The band gap and mean nearest-neighbour distance of crystals that contain lead

What follows is a table of 15 crystals that contain lead together with their band gap and mean nearest-neighbour distance. The values are not measured but calculated, using LDA as implemented in GPAW. Band gaps calculated with LDA are usually smaller than measured ones.

```
crystal	structure	band gap (eV)	mean nearest-neighbour distance (Å)
SnPbTe2	Pmm2	0.00	3.1195
GePb	zinc blende	0.00	2.7017
LaPb3	Cu3Au type	0.00	3.4123
MgPb3Se4	Pm-3m	0.00	2.9611
SnPbSe2	P4/nmm	0.00	2.9458
LiPbBi	half-Heusler	0.00	3.1219
Ge3SnPb4	Pmm2	0.00	2.6939
CdPb2Se3	P-3m1	0.17	2.9021
MgPbTeSe	R3m	0.29	2.8782
ZrPbS3	Pnma	0.92	2.5519
CsPbI2Br	P4/mmm	0.95	3.2300
PbZrO3	P4mm	2.06	2.1035
Ca2ZrPbO6	P4/mmm	2.37	2.1977
Mg3PbO4	I4mm	2.64	2.0055
ScNbPb2O6	Amm2	2.70	2.0028
```

Among the 4 crystals that contain oxygen, the band gap is 2.44 eV on average, while the remaining crystals give a mean of 0.21 eV. A tendency can be seen between the two properties, in that a larger band gap usually comes with a smaller mean nearest-neighbour distance. Compare CsPbI2Br and GePb. Although the band gap of CsPbI2Br is larger (0.95 eV against 0.00 eV), its mean nearest-neighbour distance (3.2300 Å) is larger than the 2.7017 Å of GePb.